# Results for crystals that contain phosphorus: minimum optical phonon frequency, maximum zone-centre phonon frequency without LO shift and volume per atom

Here we turn to 16 crystals that contain phosphorus. Their minimum optical phonon frequency, maximum zone-centre phonon frequency without LO shift and volume per atom, as listed in the table, come from calculations with PBEsol performed in GPAW.

```
crystal               min. optical phonon at Γ (cm⁻¹)  max. phonon at Γ, no LO shift (cm⁻¹)  volume per atom (Å³)
Al4As3P (P-43m)                                  94.0                                395.50                 22.33
KHfPBr2 (P-6m2)                                  54.7                                324.42                 30.35
PtP2 (C2/c)                                     102.9                                483.06                 16.54
In4SbAsP2 (P-4m2)                                39.3                                305.01                 28.07
Mg2PCl (R3m)                                     67.9                                395.24                 24.76
AlIn2As2P (Imm2)                                 50.1                                385.43                 25.23
ZnCuP (half-Heusler)                            124.5                                223.51                 14.64
Al2InAsP2 (P3m1)                                 57.9                                434.78                 22.85
Nb6As5P (C2)                                    118.1                                366.31                 16.86
TaP (I4_1md)                                    143.1                                409.98                 15.50
In2AsP (R3m)                                     46.0                                303.92                 26.63
AlGeP (P3m1)                                     67.3                                432.28                 21.41
Al4Sb3P (P-43m)                                  65.8                                364.48                 26.70
LuCoCuP2 (I-4m2)                                128.3                                439.03                 13.50
TaAsP (C2/m)                                    131.8                                379.00                 16.74
ScAlP2 (P-4m2)                                   91.4                                385.32                 22.93
```

Broadly speaking, volume per atom and minimum optical phonon frequency move in opposite directions: the crystals whose volume per atom is larger mostly show a lower minimum optical phonon frequency. The tendency is not without exceptions. Thus KHfPBr2 has a larger volume per atom than In2AsP (30.35 Å³ against 26.63 Å³), yet its minimum optical phonon frequency is higher: 54.7 cm⁻¹ compared with 46.0 cm⁻¹. The largest volume per atom in the table, 30.35 Å³, belongs to KHfPBr2, whereas LuCoCuP2 has the smallest, 13.50 Å³. A mean volume per atom of 25.70 Å³ holds for the 4 crystals that contain indium, and one of 20.19 Å³ for all other entries. Whether every crystal listed here can actually be made is not something such calculations reveal, and some are known only on paper.